## Computed Young's modulus and bulk modulus of crystals of space group Pm-3m

For 15 crystals of space group Pm-3m, the table gives the Young's modulus and bulk modulus that CP2K yields at the PBEsol level.

```
crystal   Young's modulus (GPa)  bulk modulus (GPa)
ScIn3N4                     270              181.89
Ti3SnC                      122              159.14
Sr3ZnO4                     151               99.96
Ca4S3O                      114               66.01
Cd3PbSe4                     77               63.54
Pb4Se3S                      75               52.25
Ca3ZnO                       78               48.70
Sn                           36               48.27
Sr3SnO                       89               46.34
Ca3AsBr3                     60               37.37
Ba3GaO                       51               36.42
Sr3ZnO                       51               36.38
Sr3PCl3                      58               36.23
Ba3InO                       50               35.92
Ba3ZnO                       42               32.85
```

- The Young's modulus ranges from 36 GPa for Sn to 270 GPa for ScIn3N4.
- Crystals with a higher Young's modulus mostly have a higher bulk modulus as well.
- One exception involves Sr3PCl3 and Sn. The Young's modulus of Sr3PCl3 is higher (58 GPa against 36 GPa), but its bulk modulus is lower (36.23 GPa against 48.27 GPa).
- Replacing the element by the next one down its group, as in Ca3ZnO 78 GPa, Sr3ZnO 51 GPa, Ba3ZnO 42 GPa, decreases the Young's modulus each time.